I calculated the band gaps of 7 crystals that contain zirconium with LDA in SIESTA 5.4.2, and the table below lists the results. The crystal structures had been relaxed with r2SCAN+D3(BJ) before these calculations. Mean atomic masses follow from the formulas alone.

```
crystal             band gap (eV)  mean atomic mass (u)
ZrS2 (P6_3mc)                0.84                  51.8
Zr2HfS6 (P-31m)              0.76                  61.5
Zr2PtSnS8 (C2/m)             0.60                  62.7
Zr2Hf3Se7S3 (P3m1)           0.19                  91.1
Zr4TeSe4S3 (Cm)              0.00                  75.4
ZrHfTaS6 (Cm)                0.00                  71.4
ZrHfNb2Se8 (P2/m)            0.00                  90.6
```

Where the band gap is larger, the mean atomic mass is usually lower. The rule is not strict. Compare Zr2Hf3Se7S3 and Zr4TeSe4S3. The band gap of Zr2Hf3Se7S3 is larger (0.19 eV against 0.00 eV), and still its mean atomic mass is higher (91.1 u against 75.4 u). Mean band gap: 0.06 eV over the 3 crystals that contain selenium, 0.55 eV over all others.